# Mean nearest-neighbour distance and density of states near the Fermi level of films with (100) faces from calculation

The following table gives calculated values of mean nearest-neighbour distance and density of states near the Fermi level for 13 films with (100) faces. The calculations were carried out in GPAW at the PBEsol level.

```
crystal         crystal structure                    film  mean nearest-neighbour distance (Å)  DOS within 0.2 eV of the Fermi level (states/eV per atom)
LiIr3(100)                   Imm2                   8.0 Å                                2.540                                                      0.868
Ge3C(100)                   P-4m2                   9.1 Å                                2.142                                                      0.224
Ta9Ga4B2(100)                   –  10 Å, B at the surface                                2.437                                                      0.690
BaLi2Ga2(100)              I4/mmm                   9.9 Å                                2.737                                                      0.459
NiGe(100)                    Pnma                  13.3 Å                                2.337                                                      0.460
FeNi(100)                  P4/nmm                   4.9 Å                                2.404                                                      1.389
WSiGe(100)                   C2/m                   4.1 Å                                2.575                                                      0.527
ZrHfSiGe(100)              Pmn2_1                   3.8 Å                                2.606                                                      0.660
Nb2WMo2(100)                 C2/m                  13.0 Å                                2.656                                                      0.660
NiCu5(100)                   C2/m                   4.1 Å                                2.441                                                      0.435
ZrTi2Si6(100)                   –  7 Å, Zr at the surface                                2.493                                                      0.651
ZrTiSi3Ge(100)                 C2                   8.7 Å                                2.533                                                      0.489
InAg(100)                    C2/m                   9.6 Å                                2.865                                                      0.372
```

The values of density of states near the Fermi level give no useful indication of the mean nearest-neighbour distance within this set of crystals. The mean nearest-neighbour distance spans a range from 2.142 Å for Ge3C(100) up to 2.865 Å for InAg(100).